Mean nearest-neighbour distance and density of states at the Fermi level of crystals of four elements

This page collects calculated mean nearest-neighbour distance and density of states at the Fermi level for 10 crystals of four elements. The calculations were carried out in CP2K at the rev-vdW-DF2 level.

<table>
<tr><th>crystal</th><th>structure</th><th>mean nearest-neighbour distance (Å)</th><th>DOS at the Fermi level (states/eV per atom)</th></tr>
<tr><td>Cs2InCuCl6</td><td>Fm-3m</td><td>2.75</td><td>0.141</td></tr>
<tr><td>ReWSe2S2</td><td>P-6m2</td><td>2.49</td><td>0.430</td></tr>
<tr><td>TaWCN</td><td>Cm</td><td>2.18</td><td>0.088</td></tr>
<tr><td>NbMoSe3S</td><td>P3m1</td><td>2.54</td><td>0.511</td></tr>
<tr><td>WSnSe2S2</td><td>P-6m2</td><td>2.66</td><td>0.322</td></tr>
<tr><td>NbWSe2S2</td><td>P-6m2</td><td>2.52</td><td>0.501</td></tr>
<tr><td>NbSn2Se3S3</td><td>P3m1</td><td>2.64</td><td>0.330</td></tr>
<tr><td>TaMoCN</td><td>Cm</td><td>2.18</td><td>0.136</td></tr>
<tr><td>TaNbCN</td><td>Cm</td><td>2.23</td><td>0.533</td></tr>
<tr><td>NbWTe2S2</td><td>P3m1</td><td>2.57</td><td>0.844</td></tr>
</table>

When the mean nearest-neighbour distance and the density of states at the Fermi level are compared across the table, no consistent relation is found. Among the listed crystals, the density of states at the Fermi level is highest for NbWTe2S2, at 0.844 states/eV per atom, and lowest for TaWCN, at 0.088 states/eV per atom.